Results for nickel vacancies: defect formation energy and maximum shift of a host atom

Listed below are the defect formation energy and maximum shift of a host atom of 8 nickel vacancies. All values were calculated at the MACE-MPA-0 level, with MACE 0.3.16 used throughout.

| crystal | crystal structure | defect | defect formation energy (eV) | max. shift of a host atom (Å) |
|---|---|---|---|---|
| Th2Ni17 | P6_3/mmc | Ni vacancy (14-fold site), cell of 37 atoms | 0.78 | 0.19 |
| Ni2Pd3PtSi3 | Amm2 | Ni vacancy, cell of 35 atoms | 1.15 | 0.09 |
| Ti6Ga16Ni7 | Fm-3m | Ni vacancy (site 1 of 2), cell of 28 atoms | 0.84 | 0.09 |
| LaNi2P2 | I4/mmm | Ni vacancy, cell of 24 atoms | 0.82 | 0.09 |
| Ni3Pd2PtSi3 | Amm2 | Ni vacancy (site 1 of 2), cell of 35 atoms | 1.16 | 0.08 |
| ZrZnNi4 | F-43m | Ni vacancy, cell of 23 atoms | 1.54 | 0.07 |
| CoNi3 | Cu3Au type | Ni vacancy, cell of 31 atoms | 1.69 | 0.03 |
| GaNi7P2 | I4/mmm | Ni vacancy (10-fold site), cell of 49 atoms | 0.88 | 0.02 |

The highest defect formation energy in the table is found for the Ni vacancy in CoNi3 (1.69 eV), and the lowest for the Ni vacancy in Th2Ni17 (0.78 eV). Crystals with a higher defect formation energy tend to have a smaller maximum shift of a host atom. A departure from this tendency is seen for the Ni vacancy in Ni3Pd2PtSi3 and the Ni vacancy in GaNi7P2. Although the defect formation energy of the Ni vacancy in Ni3Pd2PtSi3 (1.16 eV) is higher than that of the Ni vacancy in GaNi7P2 (0.88 eV), its maximum shift of a host atom is larger, at 0.08 Å against 0.02 Å.

All defects are neutral. Their energies are given for atoms exchanged with the pure elements.